Band gaps for crystals that contain zinc

GPAW calculations with RPBE+D3 give the band gaps listed here for 15 crystals that contain zinc. The structures used here are PBEsol relaxations. The mean atomic mass is not a calculated result. It follows from the formula.

| crystal | structure | band gap (eV) | mean atomic mass (u) |
|---|---|---|---|
| MgZnO2 | P-4m2 | 2.08 | 30 |
| MgZnO2 | P3m1 | 1.86 | 30 |
| CdZnS2 | R3m | 1.55 | 60 |
| CaZn5O6 | R3 | 1.33 | 39 |
| MgZn5O6 | R3 | 1.27 | 37 |
| Mg3Zn2HgO6 | C2 | 1.11 | 42 |
| ZnSnO2 | P2_1/m | 0.91 | 54 |
| MgZn2CdO4 | Amm2 | 0.86 | 41 |
| Zn5CdO6 | R3 | 0.59 | 45 |
| Zn3CdO4 | Amm2 | 0.46 | 47 |
| ZnCu2SiTe4 | I-42m | 0.28 | 91 |
| Zn2AsBr | P3m1 | 0.00 | 71 |
| Zn3CdHg2O6 | Cm | 0.00 | 67 |
| MgZn2 | cubic Laves | 0.00 | 52 |
| ZnHg2Te2S | Imm2 | 0.00 | 126 |

10 crystals here contain oxygen. Their band gap averages 1.05 eV, against 0.37 eV for the others. The band gap and the mean atomic mass tend to move in opposite directions: a larger band gap mostly comes with a lower mean atomic mass. An exception: CdZnS2 has a larger band gap than MgZn2CdO4 (1.55 eV against 0.86 eV), while its mean atomic mass is higher (60 u against 41 u).

These results say nothing about whether every listed crystal can be made, and some have never existed outside of paper.